Listed below are the minimum direct gaps of 12 crystals of space group R-3m that contain bismuth, as calculated using HSE06@PBE and the GPAW code. These calculations were performed on structures relaxed earlier with PBEsol. Only the mean atomic mass is taken directly from the formula rather than from the calculations.

| crystal | minimum direct gap (eV) | mean atomic mass (u) |
|---|---|---|
| B6Bi | 1.85 | 39 |
| KBiO2 | 2.87 | 70 |
| NaBiS2 | 2.25 | 74 |
| KBiS2 | 2.46 | 78 |
| BiOF | 4.41 | 81 |
| RbBiS2 | 2.43 | 90 |
| AgBiS2 | 1.77 | 95 |
| NaBiSe2 | 1.83 | 97 |
| K4CdBi2 | 0.95 | 98 |
| CsBiS2 | 2.32 | 102 |
| TlBiS2 | 0.60 | 119 |
| TlBiTe2 | 0.49 | 167 |

Among the crystals considered, BiOF has the largest minimum direct gap (4.41 eV) and TlBiTe2 the smallest (0.49 eV). In general, a higher mean atomic mass is accompanied by a smaller minimum direct gap. An exception is BiOF: its mean atomic mass (81 u) is higher than that of B6Bi (39 u), yet its minimum direct gap (4.41 eV) is larger than that of B6Bi (1.85 eV). Replacing one element by the next member of its group does not shift the minimum direct gap in a single direction: NaBiS2 2.25 eV, KBiS2 2.46 eV, RbBiS2 2.43 eV, CsBiS2 2.32 eV.